The surface energy, mean nearest-neighbour distance, net spin moment per atom and work function shown in the table for 9 films that contain tellurium are not measured but computed, using PBEsol as implemented in the unnamed code.

| crystal | crystal structure | film | surface energy (J/m²) | mean nearest-neighbour distance (Å) | net moment per atom (μB) | work function (eV) |
|---|---|---|---|---|---|---|
| Mn3Cd2Te5(11-20) | R3m | 6.8 Å | 0.348 | 2.68 | 1.5 | 4.762 |
| CrTe(11-20) | NiAs type | 6.1 Å | 0.719 | 2.68 | 1.8 | 4.339 |
| Cr2Te3(11-20) | R-3 | 13.5 Å | 0.682 | 2.64 | 1.2 | 4.962 |
| Cr3Te4(110) | C2/m | 7.5 Å | 0.644 | 2.63 | 1.4 | 4.681 |
| FeSbTe(001) | P2_1/c | 5.9 Å | 0.748 | 2.54 | 0.4 | 4.337 |
| Mn2TeSe(11-20) | R3m | 6.3 Å | 0.392 | 2.51 | 2.3 | 4.990 |
| FeCoTe2(100) | Imm2 | 7.9 Å | 0.788 | 2.44 | 0.4 | 4.575 |
| MnCoTeC(100) | Pmn2_1 | 8.8 Å | 0.111 | 2.01 | 0.3 | 4.608 |
| CrIn2TeO8(010) | Cmmm | 6.9 Å | 0.470 | 1.96 | 0.2 | 6.243 |

If we order the crystals by net spin moment per atom, we see that those with a larger net spin moment per atom mostly also have a larger mean nearest-neighbour distance, though not in every case. Mn2TeSe(11-20) and Cr2Te3(11-20) run against this tendency. Mn2TeSe(11-20) has the larger net spin moment per atom (2.3 μB against 1.2 μB), while its mean nearest-neighbour distance of 2.51 Å is smaller than the 2.64 Å of Cr2Te3(11-20). Mn2TeSe(11-20) stands out with a net spin moment per atom of 2.3 μB, the largest in the table, while the net spin moment per atom of CrIn2TeO8(010), at 0.2 μB, is the smallest.